## Crystals of three elements: Fermi velocity and density of states near the Fermi level

The table lists the Fermi velocity and density of states near the Fermi level of 12 crystals of three elements, calculated with LDA in GPAW. Before these calculations, the structures were relaxed with PBEsol.

\begin{tabular}{lrrr}
\hline
crystal & structure & mean Fermi velocity (×10⁵ m/s) & DOS within 0.2 eV of the Fermi level (states/eV per atom) \\
\hline
Li2TlCd & F-43m & 11.1 & 0.3 \\
Cu2AuSn & P3m1 & 9.4 & 0.3 \\
TaNbC2 & P-6m2 & 6.0 & 0.4 \\
AlPd2Ge & C222 & 5.9 & 0.5 \\
AuPd2Sn & P3m1 & 5.2 & 0.5 \\
VWN2 & P4/mmm & 4.2 & 0.8 \\
Hf2NiRu & P4/mmm & 4.1 & 0.7 \\
Y2CoAg & P4/mmm & 3.7 & 0.9 \\
BeCo2Si & Heusler & 3.3 & 0.4 \\
LiLu2Pt & Heusler & 3.2 & 0.7 \\
Co2NiRu & P4/mmm & 2.8 & 1.5 \\
CoCuS2 & R-3m & 2.8 & 0.6 \\
\hline
\end{tabular}

Of the crystals in the table, 4 contain cobalt. Their mean density of states near the Fermi level is 0.8 states/eV per atom, against 0.5 states/eV per atom for the remaining ones. Crystals with a higher Fermi velocity mostly have a lower density of states near the Fermi level. Compare Y2CoAg with CoCuS2: the Fermi velocity is 3.7 ×10⁵ m/s and 2.8 ×10⁵ m/s, so Y2CoAg has the higher Fermi velocity. The density of states near the Fermi level of Y2CoAg (0.9 states/eV per atom) is nevertheless higher than that of CoCuS2 (0.6 states/eV per atom).